**Computed minimum direct gap and effective electron mass of selected crystals that contain niobium**

We calculated the minimum direct gap and effective electron mass of 11 crystals that contain niobium with SCAN, using VASP 6.6.1. The results are collected in the table. The calculations used structures that had first been relaxed with PBEsol. Mind that the mean atomic mass is not calculated here. It is fixed by the chemical formula.

```json
[
  {"crystal": "LuNbPb2O6 (Fm-3m)", "minimum direct gap (eV)": 2.711, "electron mass (mₑ)": 0.29, "mean atomic mass (u)": 77.8},
  {"crystal": "LaNbPb2O6 (Fm-3m)", "minimum direct gap (eV)": 1.904, "electron mass (mₑ)": 0.30, "mean atomic mass (u)": 74.2},
  {"crystal": "YNbPb2O6 (Fm-3m)", "minimum direct gap (eV)": 2.571, "electron mass (mₑ)": 0.29, "mean atomic mass (u)": 69.2},
  {"crystal": "Cs3NbO8 (I-42m)", "minimum direct gap (eV)": 3.574, "electron mass (mₑ)": 2.05, "mean atomic mass (u)": 51.6},
  {"crystal": "Ta2NbAsO10 (Cm)", "minimum direct gap (eV)": 2.760, "electron mass (mₑ)": 0.99, "mean atomic mass (u)": 49.3},
  {"crystal": "Sr2Nb2O7 (Cmc2_1)", "minimum direct gap (eV)": 3.217, "electron mass (mₑ)": 0.97, "mean atomic mass (u)": 43.0},
  {"crystal": "YNbO4 (P2/c)", "minimum direct gap (eV)": 4.152, "electron mass (mₑ)": 2.06, "mean atomic mass (u)": 41.0},
  {"crystal": "Na2NbSbO6 (P4/mmm)", "minimum direct gap (eV)": 2.341, "electron mass (mₑ)": 0.26, "mean atomic mass (u)": 35.7},
  {"crystal": "Li2NbSbO6 (P4/mmm)", "minimum direct gap (eV)": 2.555, "electron mass (mₑ)": 0.27, "mean atomic mass (u)": 32.5},
  {"crystal": "Na3NbO8 (I-42m)", "minimum direct gap (eV)": 3.289, "electron mass (mₑ)": 2.39, "mean atomic mass (u)": 24.2},
  {"crystal": "Li3NbO8 (I-42m)", "minimum direct gap (eV)": 3.068, "electron mass (mₑ)": 0.84, "mean atomic mass (u)": 20.1}
]
```

In most cases, the crystals with a larger effective electron mass are also those with a larger minimum direct gap. One exception is LaNbPb2O6. Its effective electron mass is larger than that of Li2NbSbO6 (0.30 mₑ against 0.27 mₑ), and still its minimum direct gap, at 1.904 eV, is smaller than that of Li2NbSbO6, at 2.555 eV. The effective electron mass ranges from 0.26 mₑ for Na2NbSbO6 to 2.39 mₑ for Na3NbO8. If we separate the 3 crystals that contain lead from the rest, their mean effective electron mass is 0.29 mₑ, against 1.23 mₑ for the rest.